Here we look at 7 sheets that contain zirconium. The table shows their work function, density of states near the Fermi level, mean nearest-neighbour distance and layer spacing. We calculated these values with LDA, using CP2K 2026.2.

```
crystal                   form  work function (eV)  DOS within 0.2 eV of the Fermi level (states/eV per atom)  mean nearest-neighbour distance (Å)  layer spacing (Å)
ZrMoS4                2 layers               6.371                                                        0.6                               2.4255              5.865
ZrTiBr2   parallel, Br over Br               4.328                                                        0.6                               2.6524              9.620
ZrTeSe                3 layers               5.172                                                        0.2                               2.7227              6.366
ZrSnSe4               2 layers               5.968                                                        0.2                               2.6637              6.012
ZrTe2                 3 layers               5.141                                                        0.3                               2.8642              6.606
ZrTiPTe2              2 layers               5.287                                                        0.4                               2.6229              9.486
ZrSnS4                3 layers               6.458                                                        0.1                               2.5300              5.612
```

The work function and the layer spacing tend to move in opposite directions. Where the work function is larger, the layer spacing is usually smaller. A few crystals may not follow this. Here is one exception. The work function of ZrTiPTe2 is 5.287 eV, and that of ZrTeSe is 5.172 eV. So ZrTiPTe2 has the larger work function. But the layer spacing of ZrTiPTe2 is larger: 9.486 Å, compared with 6.366 Å for ZrTeSe.